The bulk modulus, formation energy and static permittivity shown below were not measured but calculated, with PBEsol in VASP, for 7 crystals of four elements.

| crystal | structure | bulk modulus (GPa) | formation energy (eV/atom) | static relative permittivity |
|---|---|---|---|---|
| CsKGeF6 | P3m1 | 14.7 | -2.783 | 6.99 |
| AlGaAg2S4 | I-4 | 73.7 | -0.641 | 9.14 |
| CaZn2SeS2 | Imm2 | 53.0 | -1.068 | 9.26 |
| MgZnTe2O8 | P2 | 138.5 | -1.466 | 12.21 |
| SiGe2SnO8 | P2/m | 231.5 | -1.971 | 13.21 |
| ZrSi2GeO8 | P2/m | 254.0 | -2.610 | 18.44 |
| BaTi2SnO6 | Pmm2 | 75.3 | -2.801 | 44.30 |

- As a rule of thumb for this table, a higher bulk modulus mostly comes with a higher static permittivity, even if not every pair of crystals follows it.
- The comparison of SiGe2SnO8 with BaTi2SnO6 goes against the trend. Although SiGe2SnO8 has the higher bulk modulus of the two, 231.5 GPa rather than 75.3 GPa, its static permittivity is lower: 13.21 against 44.30.
- The mean static permittivity is 22.04 for the 4 crystals that contain oxygen and 8.46 for the crystals that remain.

It is worth remembering that such calculations say nothing about whether each of these crystals can be produced, and a few of them exist only on paper.